## Calculated band gap, electron affinity and ionisation energy of sheets that contain chlorine

Band gap, electron affinity and ionisation energy, calculated with LDA in GPAW, for 8 sheets that contain chlorine. Values are below. Before these runs, all structures were relaxed with PBE+D3(BJ).

\begin{tabular}{lrrrr}
\hline
crystal & form & band gap (eV) & electron affinity (eV) & ionisation energy (eV) \\
\hline
TiCdCl6 & 2 layers & 1.875 & 6.056 & 7.9 \\
CdHgCl4 & single layer & 2.687 & 5.132 & 7.8 \\
LiGaCl4 & 3 layers & 3.001 & 4.930 & 7.9 \\
CdCl2 & 5 layers & 3.217 & 4.872 & 8.1 \\
MnPbI2Cl2 & 2 layers & 1.491 & 4.529 & 6.0 \\
MgCdCl4 & 2 layers & 3.883 & 4.361 & 8.2 \\
MgZnCl4 & single layer & 4.334 & 3.757 & 8.1 \\
YCl3 & single layer & 4.729 & 3.702 & 8.4 \\
\hline
\end{tabular}

For electron affinity, TiCdCl6 is at the top with 6.056 eV and YCl3 at the bottom with 3.702 eV. Trend: larger band gap, smaller electron affinity. It holds for most rows, not all. One case that does not fit: CdHgCl4 against MnPbI2Cl2. The band gap of CdHgCl4 is larger (2.687 eV against 1.491 eV). Its electron affinity is larger (5.132 eV against 4.529 eV). 4 crystals contain cadmium. Their mean electron affinity is 5.105 eV. The others average 4.229 eV.